## Computed formation energy and mean nearest-neighbour distance for crystals that contain calcium

We calculated the formation energy and mean nearest-neighbour distance of 8 crystals that contain calcium with LDA, using GPAW, and collect the results here.

```
crystal     structure  formation energy (eV/atom)  mean nearest-neighbour distance (Å)
Na2Ca3Te4       P-43m                       -1.17                                 3.01
Sr4CaO5          I4/m                       -3.10                                 2.45
Ca2Pt3O8         R-3m                       -1.72                                 2.04
Ca4SiI2Br2      P-42m                       -1.31                                 2.94
Ba2CaPbO       P4/mmm                       -1.56                                 2.76
Ca3CdHg2        P-3m1                       -0.58                                 3.15
Ca3Cd2Hg        P-3m1                       -0.48                                 3.17
CaTi2PbO6       I-42m                       -3.05                                 2.05
```

Of all the crystals listed, Ca3Cd2Hg has the highest formation energy (-0.48 eV/atom) and Sr4CaO5 the lowest (-3.10 eV/atom). On the whole, a larger mean nearest-neighbour distance goes with a higher formation energy, but not in every case.

One exception is Sr4CaO5, with a mean nearest-neighbour distance of 2.45 Å and a formation energy of -3.10 eV/atom, compared with Ca2Pt3O8, with a mean nearest-neighbour distance of 2.04 Å and a formation energy of -1.72 eV/atom. Its mean nearest-neighbour distance is larger, but its formation energy is lower. If we split the table, the 4 crystals that contain oxygen come to a mean formation energy of -2.36 eV/atom, compared with -0.89 eV/atom for the remaining ones. The mean nearest-neighbour distance of Ca2Pt3O8 (2.04 Å) is close to that of CaTi2PbO6 (2.05 Å), yet their formation energy differs clearly, at -1.72 eV/atom and -3.05 eV/atom.

These calculations do not settle whether each crystal can be made. A few of them have so far been described only on paper.